The table lists the volume per atom and density of 10 elemental crystals. All values were calculated with B3LYP in VASP 6.6.1.

| crystal | volume per atom (Å³) | density (g/cm³) |
|---|---|---|
| Sb (hcp) | 27.75 | 7.3 |
| Au (bcc) | 18.96 | 17.3 |
| Sb (P2_1/m) | 32.98 | 6.1 |
| Ti (bcc) | 17.33 | 4.6 |
| Pd (hcp) | 15.77 | 11.2 |
| Ge (Pm-3m) | 20.99 | 5.7 |
| Hf (Pm-3m) | 25.40 | 11.7 |
| Al (bcc) | 17.54 | 2.6 |
| Si (diamond) | 20.70 | 2.3 |
| Nb (Pm-3m) | 21.21 | 7.3 |

The volume per atom spans from 15.77 Å³ for Pd to 32.98 Å³ for Sb (P2_1/m). Sorting by volume per atom does not sort the density in any clear way. Density follows from two numbers: mean atomic mass and volume per atom. Divide the mass in u by the volume in Å³. Multiply by 1.6605 to get g/cm³.